For 16 crystals that contain molybdenum I calculated the elastic constant C12, Debye temperature and elastic constant C44 with MACE-MPA-0, using MACE 0.3.16. The results are in the table.

| crystal | structure | C12 (GPa) | elastic Debye temperature (K) | C44 (GPa) |
|---|---|---|---|---|
| MoTe3O12 | P4/mmm | 17 | 608.2 | 57 |
| CrMoN | P4/nmm | 279 | 498.2 | 66 |
| WMoSi2Ge2 | P4/mmm | 123 | 550.8 | 137 |
| MoPb2 | P6_222 | 37 | 185.1 | 36 |
| TaIr2Mo5 | P-4m2 | 193 | 322.6 | 62 |
| NiMoSi2 | P4/mmm | 247 | 432.0 | 76 |
| CrMoC2 | P4/mmm | 268 | 619.4 | 89 |
| MoSn3S8 | R-3m | 20 | 263.5 | 17 |
| ZrTiMo2N4 | P3m1 | 199 | 675.4 | 117 |
| Fe2Mo2N | P4/mmm | 188 | 462.6 | 76 |
| NbCrMo | P3m1 | 206 | 361.4 | 111 |
| Cr4MoN5 | R-3m | 124 | 437.5 | 77 |
| FeMoB | P-62m | 138 | 572.0 | 182 |
| PtIrMo6 | Pm-3 | 221 | 321.5 | 55 |
| HfMoC | P3m1 | 136 | 305.5 | 22 |
| AlFeMo | I4mm | 160 | 457.0 | 102 |

I get the highest elastic constant C44 for FeMoB, at 182 GPa, and the lowest elastic constant C44 for MoSn3S8, at 17 GPa. Sorting by Debye temperature roughly sorts by elastic constant C44 too, since higher Debye temperatures tend to come with higher elastic constants C44. One pair that does not fit is MoTe3O12 (Debye temperature 608.2 K, elastic constant C44 57 GPa) and NbCrMo (Debye temperature 361.4 K, elastic constant C44 111 GPa). The Debye temperature of MoTe3O12 is higher, and still its elastic constant C44 is lower. Averaged over the 3 crystals that contain iron, the elastic constant C44 is 120 GPa. For the rest it is 71 GPa.